Calculations with PBEsol in VASP were carried out for 11 films that contain platinum. The table gives the resulting surface energy, mean nearest-neighbour distance and density of states near the Fermi level.

```
crystal         crystal structure    film  surface energy (J/m²)  mean nearest-neighbour distance (Å)  DOS within 0.2 eV of the Fermi level (states/eV per atom)
NiPtW(010)                   Imm2   7.5 Å                  3.321                               2.5690                                                       1.06
PtRh(11-20)                  R-3m   8.2 Å                  2.517                               2.6192                                                       1.79
Ni4Pt(100)                   C2/m  10.8 Å                  2.314                               2.4210                                                       1.68
PdPtSi2(010)               Pmc2_1  18.0 Å                  2.241                               2.4061                                                       0.42
VPtSi(110)           half-Heusler   6.1 Å                  1.976                               2.4302                                                       0.83
Ag2Pt3(001)                  C2/m   9.0 Å                  1.484                               2.7134                                                       0.87
Al3CuPt(11-20)               P3m1   4.2 Å                  1.424                               2.5020                                                       0.38
AlPt(110)               CsCl type  17.3 Å                  1.182                               2.6038                                                       0.36
In2Pt(110)           antifluorite  11.3 Å                  1.006                               2.7334                                                       0.46
YCdPt(110)                   I4mm   5.2 Å                  0.975                               2.7701                                                       0.80
PtTe2(10-10)            CdI2 type  14.0 Å                  0.706                               2.6526                                                       0.40
```

Of the crystals in the table, PtRh(11-20) has the highest density of states near the Fermi level at 1.79 states/eV per atom, and AlPt(110) the lowest at 0.36 states/eV per atom. There is a general tendency for the density of states near the Fermi level to be higher in crystals with a higher surface energy. Not every pair follows the trend, however. Al3CuPt(11-20) has a higher surface energy than YCdPt(110), with 1.424 J/m² compared with 0.975 J/m², but its density of states near the Fermi level of 0.38 states/eV per atom is lower than the 0.80 states/eV per atom of YCdPt(110).